Listed below are the density and lattice parameter a of 6 crystals of space group P-6m2 that contain silicon, as calculated with r2SCAN+D3(BJ) in GPAW. No calculation is required for the mean atomic mass, which is determined by the formula.

```
crystal  density (g/cm³)  mean atomic mass (u)   a (Å)
BaAlSi             3.861                 64.13  4.2941
SiGe2C             3.514                 46.34  3.6589
MgSiN2             2.610                 20.10  3.2045
ZnSiN2             4.429                 30.37  3.1201
GeSiC2             3.453                 31.18  3.1555
CdSiN2             4.987                 42.13  3.3539
```

In most cases, the mean atomic mass is higher where the lattice parameter a is larger. An exception to this tendency is provided by MgSiN2 and ZnSiN2: MgSiN2 has the larger lattice parameter a of the two (3.2045 Å against 3.1201 Å), yet its mean atomic mass (20.10 u) is lower than that of ZnSiN2 (30.37 u). A mean lattice parameter a of 3.2262 Å is obtained for the 3 crystals that contain nitrogen, and one of 3.7028 Å for the rest. The largest lattice parameter a in the table is found for BaAlSi (4.2941 Å), and the smallest lattice parameter a for ZnSiN2 (3.1201 Å).